## A table of surface energy, band gap and density of states near the Fermi level for films that contain phosphorus

The table below lists the surface energy, band gap and density of states near the Fermi level of 9 films that contain phosphorus, all calculated with PBE in SIESTA 5.4.2.

```
crystal,crystal structure,film,surface energy (J/m²),band gap (eV),DOS within 0.2 eV of the Fermi level (states/eV per atom)
Ta2AsP(010),Imm2,5.1 Å,2.680,0.0,0.79
Ca2P(11-20),R-3m,10.4 Å,0.691,0.0,0.37
KMnP(100),P4/nmm,7.6 Å,0.735,0.0,0.68
AlIn2P3(10-10),P-3m1,9.9 Å,0.572,0.0,0.27
ScCuP2(100),P4/nmm,7.2 Å,1.452,0.0,0.34
MoP(11-20),WC type,6.5 Å,2.383,0.0,0.77
MnNiP(010),Pnma,6.9 Å,1.767,0.0,0.78
WP(110),I4_1md,4.5 Å,1.827,0.0,0.63
NbVP2(010),Imm2,9.9 Å,2.670,0.0,0.70
```

A higher surface energy generally goes with a higher density of states near the Fermi level here, although individual crystals may not follow it. NbVP2(010) and MnNiP(010) do not fit the pattern. The surface energy of NbVP2(010), 2.670 J/m², is higher than that of MnNiP(010), 1.767 J/m², but its density of states near the Fermi level is lower: 0.70 states/eV per atom versus 0.78 states/eV per atom. Across the table, surface energies run from 0.572 J/m² for AlIn2P3(10-10) to 2.680 J/m² for Ta2AsP(010).